We ran optB88-vdW calculations in CP2K 2026.2 for 7 point defects in crystals that contain hafnium and report their distance to the site's neighbours, density of states near the Fermi level and change in volume per atom in the following table.

| crystal | crystal structure | defect | mean distance to neighbours (Å) | DOS within 0.4 eV of the Fermi level (states/eV per atom) | change in volume (%) |
|---|---|---|---|---|---|
| Hf2TeSeS2 | Pm | Nb-doped, cell of 24 atoms | 2.57 | 0.43 | −1.37 |
| HfTaSe4 | P-3m1 | As-doped, cell of 24 atoms | 2.65 | 0.38 | −0.87 |
| HfTeS | P3m1 | As-doped, cell of 27 atoms | 2.62 | 0.14 | 0.37 |
| HfWTe3S | P3m1 | In-doped, cell of 24 atoms | 2.74 | 0.33 | 1.02 |
| Zr2Hf3Te5S5 | P3m1 | 16.7% Sc | 2.56 | 0.22 | −0.13 |
| HfTiSe4 | P-3m1 | 25% Cl | 2.64 | 0.48 | −4.61 |
| HfTaC2 | R-3m | 14.3% Sc | 2.29 | 0.23 | 0.64 |

In most cases, the crystal with the larger change in volume per atom has the lower density of states near the Fermi level. Against the tendency, the density of states near the Fermi level of In-doped HfWTe3S is higher than that of As-doped HfTeS (0.33 states/eV per atom against 0.14 states/eV per atom), even though In-doped HfWTe3S has the larger change in volume per atom (1.02 % against 0.37 %). The 3 crystals that contain selenium have a mean density of states near the Fermi level of 0.43 states/eV per atom, the others one of 0.23 states/eV per atom. At the top of the range in density of states near the Fermi level sits HfTiSe4 with 25% Cl with 0.48 states/eV per atom, and at the bottom As-doped HfTeS with 0.14 states/eV per atom.